# Table of formation energy and mean nearest-neighbour distance for crystals that contain titanium

What follows is a table of formation energy and mean nearest-neighbour distance for 14 crystals that contain titanium, computed with PBEsol in GPAW. The mean atomic mass column did not need any calculation, since it comes straight from the chemical formula.

```
crystal	structure	formation energy (eV/atom)	mean nearest-neighbour distance (Å)	mean atomic mass (u)
HfTi2VO8	Cmmm	-2.9689	1.947	37.8
TiNbSn2O6	I4mm	-2.1711	1.997	47.4
KLaTi2O6	P4/mmm	-3.1160	2.102	37.0
Ba2TiPbO6	P4mm	-2.4725	2.140	62.6
Hf3TiNb2N6	P-3m1	-1.6628	2.203	71.1
Ti2TaCrC2	P6_3/mmc	-0.4598	2.221	58.8
TiVSiGe	Pmmn	-0.4223	2.511	49.9
Ti2TaNbV4Si8	Amm2	-0.4330	2.564	49.9
Ti6TaNbSi8	Cmmm	-0.5480	2.589	49.1
ZrTi2TaSi4	Cmmm	-0.5288	2.619	60.0
Hf3Ti2Si3	P6_3/mcm	-0.8877	2.662	89.4
Zr3Ti3SiGe2	P-62m	-0.8507	2.662	65.6
Ti3Al8Mo	Amm2	-0.3684	2.685	38.0
TiAl10W	P312	-0.1700	2.758	41.8
```

The mean nearest-neighbour distance ranges from 1.947 Å for HfTi2VO8 up to 2.758 Å for TiAl10W. The formation energy and the mean nearest-neighbour distance mostly move together in this table, with a higher formation energy usually meaning a larger mean nearest-neighbour distance. The tendency does not hold for TiVSiGe and Hf3Ti2Si3. Although TiVSiGe has a higher formation energy (-0.4223 eV/atom against -0.8877 eV/atom), its mean nearest-neighbour distance (2.511 Å) is smaller than that of Hf3Ti2Si3 (2.662 Å). The same kind of exception shows up for Ti2TaNbV4Si8 and Zr3Ti3SiGe2. Going by formation energy, Ti2TaNbV4Si8 is ahead with -0.4330 eV/atom to -0.8507 eV/atom, and still its mean nearest-neighbour distance of 2.564 Å is smaller than the 2.662 Å we get for Zr3Ti3SiGe2.